**Transverse speed of sound and Poisson's ratio of crystals that contain zirconium**

For each of 13 crystals that contain zirconium, transverse speed of sound and Poisson's ratio are given. These were obtained with MACE-MPA-0, run in MACE.

| crystal | structure | transverse speed of sound (km/s) | Poisson's ratio |
|---|---|---|---|
| ZrTiNb2O8 | Pm | 3.19 | 0.3119 |
| Zr2Hf2CN3 | P3m1 | 3.75 | 0.2616 |
| Zr3GeO8 | Cmmm | 3.98 | 0.2992 |
| ZrNbC2 | Pmmn | 5.03 | 0.2491 |
| ZrFe6Si5Ge | P-6m2 | 3.95 | 0.2430 |
| ZrTaAl4 | Imma | 3.39 | 0.2730 |
| La2ZrHfO7 | Imma | 3.51 | 0.2840 |
| ZrHfTi4N6 | C2 | 4.27 | 0.2768 |
| ZrHfGe2O8 | P-4m2 | 3.14 | 0.3441 |
| Mg4ZrHfO8 | C2/m | 3.83 | 0.2856 |
| ZrHfSiGeS8 | I-4 | 2.67 | 0.3415 |
| Zr3HfW2N6 | P-3m1 | 3.07 | 0.3261 |
| Zr2Ta3NbN3 | Cm | 2.84 | 0.3306 |

Where the Poisson's ratio is higher, the transverse speed of sound is usually lower. Against this trend, the transverse speed of sound of Zr3GeO8 (3.98 km/s) is higher than that of ZrTaAl4 (3.39 km/s), even though the Poisson's ratio of Zr3GeO8 (0.2992) is higher than that of ZrTaAl4 (0.2730). The highest transverse speed of sound is found for ZrNbC2 (5.03 km/s), the lowest for ZrHfSiGeS8 (2.67 km/s).